This table holds density, mean nearest-neighbour distance, band gap and effective electron mass for 6 crystals that contain selenium. The calculations used PBE as implemented in CP2K.

<table>
<tr><th>crystal</th><th>density (g/cm³)</th><th>mean nearest-neighbour distance (Å)</th><th>band gap (eV)</th><th>electron mass (mₑ)</th></tr>
<tr><td>LiY3Se2S3 (P-62m)</td><td>2.8</td><td>2.5084</td><td>2.070</td><td>0.6</td></tr>
<tr><td>AlCuSeS (Cc)</td><td>4.1</td><td>2.3275</td><td>1.096</td><td>0.2</td></tr>
<tr><td>CaZrSeO2 (P4/mmm)</td><td>4.3</td><td>2.3777</td><td>1.790</td><td>0.4</td></tr>
<tr><td>BaSe (rock salt)</td><td>4.8</td><td>3.3359</td><td>1.950</td><td>0.4</td></tr>
<tr><td>Zn3CdTe2SeS (Pmm2)</td><td>5.1</td><td>2.5266</td><td>0.667</td><td>0.1</td></tr>
<tr><td>MgPb2SeS2 (I4/mmm)</td><td>6.3</td><td>2.7379</td><td>0.957</td><td>0.2</td></tr>
</table>

In band gap, Zn3CdTe2SeS sits at the bottom with 0.667 eV. LiY3Se2S3 sits at the top with 2.070 eV. Where the band gap is larger, the effective electron mass is usually larger too.

PBE tends to overestimate volumes slightly. This makes the densities slightly too low.